This table covers 13 crystals of space group P3m1. It gives their band gaps, calculated with HSE06+D3(BJ). The program was VASP 6.6.1. A relaxation with PBEsol preceded these calculations. Mean atomic mass comes from the chemical formula alone, not from the calculations.

| crystal | mean atomic mass (u) | band gap (eV) |
|---|---|---|
| Zn2Hg2SeS3 | 88.39 | 0.795 |
| LuCuBrN | 83.11 | 3.206 |
| GaSb2AsP2 | 75.02 | 0.000 |
| LaAgSO | 73.71 | 1.103 |
| LuCuNCl | 71.99 | 3.136 |
| AlGa5As6 | 68.76 | 1.421 |
| GaIn3P4 | 67.26 | 1.360 |
| Al3SbAs2 | 58.76 | 1.442 |
| In5BP2N4 | 58.57 | 0.000 |
| Al2GaAsP2 | 43.43 | 1.869 |
| MgSnN2 | 42.76 | 0.728 |
| Al2AsP | 39.96 | 2.406 |
| AlGaPN | 35.42 | 0.000 |

The mean atomic mass does not predict the band gap here. No clear tendency is visible. Same mean atomic mass, nearly: 58.76 u for Al3SbAs2, 58.57 u for In5BP2N4. The band gap, however, is 1.442 eV and 0.000 eV.

Whether each crystal can be made remains open. Some appear only on paper.